The table below gives the elastic constant C12, formation energy and elastic constant C11 for 10 crystals of four elements. All values were obtained from PET-MAD-S 1.6 calculations carried out in UPET. It should be kept in mind that such calculations do not establish whether every one of these crystals can be synthesised, and several exist only on paper.

| crystal | structure | C12 (GPa) | formation energy (eV/atom) | C11 (GPa) |
|---|---|---|---|---|
| Cs2SnPbCl6 | Fm-3m | 10 | -1.72 | 51.38 |
| NaAgBrF | R3m | 41 | -1.57 | 40.07 |
| ZrTiCS | R3m | 78 | -1.46 | 291.51 |
| Zr3Ta2CN4 | I4/mmm | 226 | -1.41 | 402.76 |
| Cs2LiAlI6 | P4/mmm | 12 | -1.38 | 28.06 |
| ScAl2B3N6 | P31m | 323 | -1.02 | 183.90 |
| ZnSnTeSe | P3m1 | 23 | -0.38 | 52.09 |
| ZnCdSn2As4 | I-4 | 43 | -0.22 | 78.07 |
| Ga3In3As2N4 | P3m1 | 77 | -0.07 | 145.36 |
| TiAgIrRu | P3m1 | 133 | 0.04 | 261.26 |

The elastic constant C11 ranges from 28.06 GPa for Cs2LiAlI6 to 402.76 GPa for Zr3Ta2CN4. In general, the elastic constant C11 increases with the elastic constant C12, so that a higher elastic constant C12 mostly goes along with a higher elastic constant C11. For ScAl2B3N6 and ZrTiCS the trend is reversed: ScAl2B3N6 has the higher elastic constant C12 of the two (323 GPa against 78 GPa), while its elastic constant C11 is lower (183.90 GPa against 291.51 GPa). Averaged over the 3 crystals that contain tin, the elastic constant C11 is 60.51 GPa, against 193.27 GPa for the others.